The following 10 point defects in crystals that contain oxygen were calculated with PET-OMat-S in UPET. The table gives their change in volume per atom and distance to the site's neighbours.

```
crystal  crystal structure                      defect  change in volume (%)  mean distance to neighbours (Å)
CaSO4                 Cmcm                       25% Y                  -1.1                            2.445
CdO              rock salt                    12.5% As                   8.6                            2.579
BiVO4             I4_1/amd                     12.5% W                   1.3                            1.811
ZnO               wurtzite  Co-doped, cell of 48 atoms                  -0.1                            2.000
AlGaO3                C2/m                      25% Zn                   2.7                            1.934
AlGa3O6                 Cm                     4.17% N                   0.9                            1.963
LaAlO3                R-3c                    12.5% Ru                   1.9                            2.034
SiO2                P3_221                    16.7% Au                   2.9                            1.978
Sr3V2O8               R-3m  Ca-doped, cell of 52 atoms                  -0.6                            2.505
Bi2O3                 P31c  As-doped, cell of 40 atoms                  -0.8                            1.840
```

In this set, the distance to the site's neighbours does not follow the change in volume per atom in any clear way. Of the crystals in the table, CdO with 12.5% As has the largest distance to the site's neighbours, at 2.579 Å, and BiVO4 with 12.5% W has the smallest distance to the site's neighbours, at 1.811 Å.